The table lists the minimum direct gap, ionisation energy and electron affinity of 15 films that contain selenium, calculated with WC in GPAW. The crystal structures were relaxed with PBE before these calculations.

```
crystal,crystal structure,film,minimum direct gap (eV),ionisation energy (eV),electron affinity (eV)
KNaSe(001),Pnma,8.8 Å,1.82,3.3,1.508
SnPb2SeS2(11-20),P3m1,6.4 Å,0.80,4.3,3.769
Pb2SeS(110),P4/mmm,12.2 Å,1.04,4.6,3.512
PbSe(001),rock salt,12.4 Å,0.93,4.6,3.669
GeSn2Te2Se(11-20),P3m1,8.7 Å,0.84,4.7,3.914
BiSbTe2Se(010),Cm,4.2 Å,1.50,4.8,3.389
Mg3Si3Se2O7(001),–,"7 Å, Se at the surface",1.02,4.9,3.954
SiSnSeO3(100),–,"9 Å, Se at the surface",0.47,5.0,4.552
ZnSe2(110),Pa-3,4.5 Å,1.16,5.2,4.220
CdSe(110),zinc blende,6.6 Å,1.48,5.7,4.211
Cd2HgSeS2(11-20),P3m1,4.3 Å,1.68,5.8,4.137
Li3PSe2S2(100),P-42_1m,15.4 Å,1.83,5.9,4.118
Cd2SeS(11-20),R3m,4.3 Å,1.97,5.9,3.950
Zn2SeS(11-20),R3m,7.9 Å,2.08,5.9,3.872
Ti3Se2O4(001),–,"7 Å, Se at the surface",0.54,6.2,5.630
```

There is a positive tendency: where the ionisation energy is higher, the electron affinity is usually larger. The tendency does not hold for Cd2SeS(11-20) and SiSnSeO3(100). Although Cd2SeS(11-20) has a higher ionisation energy (5.9 eV against 5.0 eV), its electron affinity is smaller (3.950 eV against 4.552 eV). Of the crystals listed, 3 contain oxygen. Their mean electron affinity is 4.712 eV, while the others average 3.689 eV.